### Results for crystals of space group C2 that contain sulfur: mean nearest-neighbour distance, density and band gap

For 17 crystals of space group C2 that contain sulfur, the mean nearest-neighbour distance, density and band gap were calculated with r2SCAN, using VASP 6.6.1. The values are collected below. Unlike the other columns, the mean atomic mass comes from the formula, not from the calculations.

```
crystal       mean nearest-neighbour distance (Å)  density (g/cm³)  band gap (eV)  mean atomic mass (u)
BeAg2SiS4                                   2.174             4.07          1.611                  47.6
Ge2SnS6                                     2.246             3.39          2.009                  50.7
Ni4WMo3S16                                  2.293             5.13          0.000                  50.8
AlGa3Cd2S8                                  2.312             3.74          2.857                  51.2
AlGa3Ag4S8                                  2.344             4.48          1.754                  57.8
Al2GaIn5S8                                  2.460             4.19          0.000                  59.6
CsRbGa2S4                                   2.616             3.33          3.648                  60.8
CaAgAuSiS4                                  2.291             4.65          1.132                  62.7
TiSn3Se2S6                                  2.519             4.39          0.499                  62.9
Cs3RbGa4S8                                  2.624             3.43          3.706                  63.7
SiGeSn2Se4S4                                2.266             3.87          2.191                  65.2
Lu2Y2S5O                                    2.476             5.22          2.727                  70.4
CaAlInTe2S2                                 2.459             3.81          2.757                  71.6
Zr3HfSe4S4                                  2.527             4.90          0.492                  74.7
AlGaCdTe2S2                                 2.422             4.52          1.669                  75.5
Cu2GePbSe2S2                                2.375             5.76          1.064                  78.6
Cu3SbTe2S2                                  2.378             5.62          0.000                  79.0
```

- Sorting by density roughly sorts by band gap as well, but in the opposite direction.
- This does not hold for Lu2Y2S5O against Al2GaIn5S8. With 5.22 g/cm³ its density is higher than the 4.19 g/cm³ of Al2GaIn5S8, but its band gap is larger: 2.727 eV compared with 0.000 eV.
- With a density of 3.39 g/cm³ for Ge2SnS6 and 3.33 g/cm³ for CsRbGa2S4, the two are close in density. Their band gaps, 2.009 eV and 3.648 eV, are not.

These calculations say nothing about whether each crystal can be made, and some of them exist only on paper.